Defect formation energy and gap between filled and empty levels calculated for point defects in crystals that contain silicon

The following table gives the defect formation energy and gap between filled and empty levels of 10 point defects in crystals that contain silicon, as calculated in VASP with r2SCAN.

```
crystal     crystal structure                                                     defect  defect formation energy (eV)  gap between filled and empty levels (eV)
Ga2Si2O7                 C2/m                        Si-on-Ga antisite, cell of 33 atoms                           0.7                                       0.0
SiGe3                   P-6m2                 Ge vacancy (site 3 of 3), cell of 31 atoms                           2.5                                       0.0
Si11Sn                     Cm                Si vacancy (site 3 of 11), cell of 23 atoms                           2.8                                       0.5
Mg3In2SiO8                 Cm                 In vacancy (site 1 of 2), cell of 27 atoms                           9.5                                       0.1
Si2GeSnO8                Cmm2  O vacancy (next to 1 Ge, 1 Si and 1 Sn), cell of 23 atoms                           4.9                                       2.4
SiGe2Sn3N8                 Pm                 Sn vacancy (site 1 of 3), cell of 27 atoms                           7.7                                       0.7
CaCdSi2O6                C2/c                        Cd-on-Ca antisite, cell of 40 atoms                           4.6                                       3.8
Si4Ge3                     Cm          Ge-on-Si antisite (site 4 of 8), cell of 28 atoms                           0.0                                       0.7
YScSi2O7                   C2                  O vacancy (site 2 of 4), cell of 32 atoms                           6.5                                       3.2
SiGe3Sn2N8                R3m                 Sn vacancy (6-fold site), cell of 27 atoms                           6.6                                       0.0
```

The defect formation energy ranges from 0.0 eV for the Ge-on-Si antisite in Si4Ge3 to 9.5 eV for the In vacancy in Mg3In2SiO8. In this table, the gap between filled and empty levels and the defect formation energy show no clear relation to each other.